## How point defects in crystals that contain lithium differ in maximum gap near the Fermi level and maximum atomic spin moment

Collected below are 11 point defects in crystals that contain lithium and their maximum gap near the Fermi level and maximum atomic spin moment, each value the result of an HSE06@PBE calculation in GPAW. These values rest on structures that had already been relaxed with a different method, PBEsol.

```
crystal    crystal structure                                                                      defect  max. gap near the Fermi level (eV)  max. spin moment of an atom (μB)
LiH                     R-3m        H vacancy, −2.4% biaxial strain in the (111) plane, cell of 53 atoms                                2.07                             0.025
LiCl                    Immm  Li interstitial, +1.6% biaxial strain in the (110) plane, cell of 33 atoms                                5.87                             0.045
NaLi4F5               I4/mmm                                                  Cd-doped, cell of 50 atoms                                6.19                             0.243
LiTeH                 Pmc2_1                                                                     12.5% P                                1.41                             0.243
Li8HfO6                  R-3                                                                     16.7% N                                3.69                             0.261
LiHS                  Pmc2_1                                   H vacancy (site 2 of 2), cell of 23 atoms                                2.93                             0.304
NaLiNb2O6                 R3                                                  Hg-doped, cell of 40 atoms                                3.38                             0.355
Li3TaO4               Pmn2_1                                           Ta interstitial, cell of 33 atoms                                3.78                             0.365
Li2NbAgS4              P-42m                                                                    12.5% Br                                2.04                             0.433
LiF                   I4/mmm                            6.25% O, −1.6% biaxial strain in the (001) plane                                6.40                             0.483
Li2NbAsO6                 R3                                                  Mo-doped, cell of 40 atoms                                2.91                             0.626
```

LiF with 6.25% O tops the list for maximum gap near the Fermi level with 6.40 eV, while LiTeH with 12.5% P comes last with 1.41 eV. Knowing the maximum gap near the Fermi level of a crystal here says little about its maximum atomic spin moment. The 3 crystals that contain hydrogen have a mean maximum gap near the Fermi level of 2.14 eV, the others one of 4.28 eV. Although the H vacancy in LiHS and Mo-doped Li2NbAsO6 share nearly the same maximum gap near the Fermi level (2.93 eV and 2.91 eV), they differ clearly in maximum atomic spin moment, with 0.304 μB and 0.626 μB.